We consider here 10 crystals with the Heusler structure that contain copper, whose lattice parameter a and bulk modulus were computed with PET-OMat-S in UPET and are listed in the table that follows.

\begin{tabular}{lrr}
\hline
crystal & a (Å) & bulk modulus (GPa) \\
\hline
Li2InCu & 6.29 & 40.55 \\
ScInCu2 & 6.41 & 96.08 \\
Cu2AgSn & 6.37 & 97.52 \\
TiCu2Ag & 6.12 & 128.89 \\
CuAgPd2 & 6.24 & 132.22 \\
Al2NiCu & 5.85 & 140.32 \\
Ti2CuMo & 6.23 & 144.43 \\
ZnNi2Cu & 5.70 & 161.09 \\
CuRh2Sn & 6.21 & 173.49 \\
AlCuRu2 & 5.97 & 200.14 \\
\hline
\end{tabular}

In most cases, the crystal with the higher bulk modulus of a given pair is the one with the smaller lattice parameter a. Compare CuRh2Sn with Al2NiCu: the bulk modulus is higher for CuRh2Sn (173.49 GPa, against 140.32 GPa), whereas the lattice parameter a is larger (6.21 Å, against 5.85 Å).